We calculated the maximum atomic spin moments of 15 crystals of space group I4mm that contain oxygen with r2SCAN, using VASP. The results are collected in the table. All calculations started from structures that had been relaxed with PBE+U. The column for mean atomic mass came from the formula alone, not from the calculations.

```
crystal,max. spin moment of an atom (μB),mean atomic mass (u)
Sr3FeRuO7,3.87,44.3
Sr3MnRuO7,3.19,44.2
Ca3MnRuO7,3.07,32.4
Ba3TaCrO7,2.80,63.1
Sr3TaCrO7,2.77,50.6
Sr3CoRuO7,2.75,44.6
Sr3CrReO7,2.68,51.1
Ba3CrRuO7,2.61,56.4
Cs2V4MnO13,2.45,36.6
BaLaVO4,1.75,55.9
Ca3NiIrO7,0.99,40.3
Cs2V5O13,0.88,36.4
Rb2V5O13,0.87,31.7
K2V5O13,0.86,27.0
VTl6O5,0.84,113.1
```

Sorting the crystals by maximum atomic spin moment did not bring the mean atomic mass into any clear order. Of the crystals in the table, Sr3FeRuO7 had the largest maximum atomic spin moment (3.87 μB) and VTl6O5 the smallest maximum atomic spin moment (0.84 μB). The maximum atomic spin moment rose steadily along K2V5O13 0.86 μB, Rb2V5O13 0.87 μB, Cs2V5O13 0.88 μB, a series in which one element was replaced by the next one down its group. We split the table into the 6 crystals that contain vanadium and the rest. Their mean maximum atomic spin moments were 1.27 μB and 2.75 μB.